## Calculated mean nearest-neighbour distance and surface energy of films that contain lithium

Using SevenNet at the SevenNet-0 level, we calculated the mean nearest-neighbour distance and surface energy of 10 films that contain lithium. The table summarizes the results.

```
crystal,crystal structure,film,mean nearest-neighbour distance (Å),surface energy (J/m²)
LiFeP(100),P4/nmm,7.3 Å,2.31,1.171
LiCuO2(100),C2/m,7.5 Å,1.91,0.191
BaLiBi(11-20),P-6m2,7.3 Å,3.02,0.489
LiAlS2(11-20),R3m,9.4 Å,2.24,0.333
LiGaO2(11-20),R-3m,4.4 Å,1.91,1.464
Li2ZrO3(010),C2/c,9.1 Å,1.98,2.069
Li2Mg3Au(10-10),P-3m1,4.0 Å,2.86,0.673
LiCuS(11-20),P6_3/mmc,3.9 Å,2.18,0.342
Li2ClF(110),P4/mmm,16.5 Å,2.13,-0.262
Li2Te(111),antifluorite,11.3 Å,2.79,0.226
```

The highest surface energy belongs to Li2ZrO3(010) (2.069 J/m²), the lowest to Li2ClF(110) (−0.262 J/m²). The mean nearest-neighbour distance and the surface energy show no clear relation in this table. The 3 crystals that contain oxygen have a mean surface energy of 1.241 J/m², the others one of 0.425 J/m².